**Lattice parameter a and density of crystals with the cubic perovskite structure**

The 11 crystals with the cubic perovskite structure in the table are listed with their lattice parameter a and density. These were obtained from calculations with PBEsol in the unnamed plane-wave code.

| crystal | a (Å) | density (g/cm³) |
|---|---|---|
| InWO3 | 3.96 | 9.3 |
| RbWO3 | 3.96 | 8.5 |
| PaBaO3 | 4.44 | 7.9 |
| SrSnO3 | 4.06 | 6.3 |
| ZrCdO3 | 4.09 | 6.1 |
| BaScO3 | 4.14 | 5.4 |
| CaSbO3 | 4.14 | 4.9 |
| CsPbI3 | 6.26 | 4.9 |
| CsPbBr3 | 5.87 | 4.8 |
| RbSnI3 | 6.15 | 4.2 |
| KSnI3 | 6.14 | 3.9 |

A higher density generally goes with a smaller lattice parameter a. PaBaO3 and ZrCdO3 run against this tendency. PaBaO3 has the higher density, 7.9 g/cm³ against 6.1 g/cm³, but its lattice parameter a, 4.44 Å, is larger than the 4.09 Å of ZrCdO3. For the 7 crystals that contain oxygen, the density averages 6.9 g/cm³, compared with 4.5 g/cm³ for all others.